### Table of Fermi velocity and density of states near the Fermi level for crystals of the WC type

The table lists Fermi velocity and density of states near the Fermi level for 16 crystals of the WC type, calculated with r2SCAN in GPAW. Relaxation of the structures had been done earlier, with PBEsol. The mean atomic mass is taken from the formula, not computed.

```
crystal  mean Fermi velocity (×10⁵ m/s)  DOS within 0.2 eV of the Fermi level (states/eV per atom)  mean atomic mass (u)
AlHg                               13.3                                                        0.4                 113.8
AlCu                                8.8                                                        0.2                  45.3
AlAg                               10.4                                                        0.2                  67.4
MoP                                 6.6                                                        0.4                  63.5
NbAg                                5.8                                                        0.8                 100.4
CoPd                                3.8                                                        0.9                  82.7
NbNi                                4.2                                                        0.8                  75.8
MoN                                 6.5                                                        0.5                  55.0
LiAl                                9.8                                                        0.3                  17.0
WN                                  7.4                                                        0.5                  98.9
TaC                                 3.9                                                        0.8                  96.5
ZnCo                                4.2                                                        0.7                  62.2
YTe                                 2.8                                                        1.3                 108.3
WP                                  7.2                                                        0.4                 107.4
NbCu                                5.4                                                        0.7                  78.2
MoC                                 6.0                                                        0.2                  54.0
```

In this table, a higher Fermi velocity usually comes with a lower density of states near the Fermi level. An exception: AlHg has a higher Fermi velocity than MoC (13.3 ×10⁵ m/s against 6.0 ×10⁵ m/s), yet its density of states near the Fermi level is higher (0.4 states/eV per atom against 0.2 states/eV per atom). Likewise, NbAg has a higher Fermi velocity than ZnCo (5.8 ×10⁵ m/s vs. 4.2 ×10⁵ m/s), while its density of states near the Fermi level is higher (0.8 states/eV per atom vs. 0.7 states/eV per atom). Averaged over the 4 crystals that contain aluminium, the Fermi velocity is 10.6 ×10⁵ m/s, against 5.3 ×10⁵ m/s for the rest.